**Surface energy, density of states near the Fermi level and work function in films that contain hafnium**

We calculated the surface energy, density of states near the Fermi level and work function of 9 films that contain hafnium. The method was PBE. The program was CP2K 2026.2. The results are collected in the table below.

```
crystal       crystal structure    film  surface energy (J/m²)  DOS within 0.2 eV of the Fermi level (states/eV per atom)  work function (eV)
HfSnSe4(001)             I4_1/a  13.7 Å                    0.3                                                      0.377               5.936
HfPdBi(110)                I4mm   9.6 Å                    1.0                                                      0.654               4.006
Hf3Sb(0001)            P6_3/mmc   5.1 Å                    1.2                                                      1.089               4.201
HfGe2(001)                 Cmcm   5.6 Å                    1.3                                                      0.467               4.113
HfIrSi2(100)             Pmn2_1   6.1 Å                    1.5                                                      0.499               4.537
Hf2TiN3(110)             I4/mmm   4.5 Å                    1.6                                                      0.477               2.410
HfNi(001)                  Cmcm   6.1 Å                    2.1                                                      1.052               3.946
HfRu(110)             CsCl type   9.2 Å                    2.3                                                      0.599               4.483
ZrHfCN(100)              Pmn2_1   6.4 Å                    2.7                                                      0.521               3.397
```

The density of states near the Fermi level is highest for Hf3Sb(0001). Its value is 1.089 states/eV per atom. The density of states near the Fermi level is lowest for HfSnSe4(001). Its value is 0.377 states/eV per atom. Sorting the crystals by density of states near the Fermi level does not sort them by work function. No clear link between the two appears here.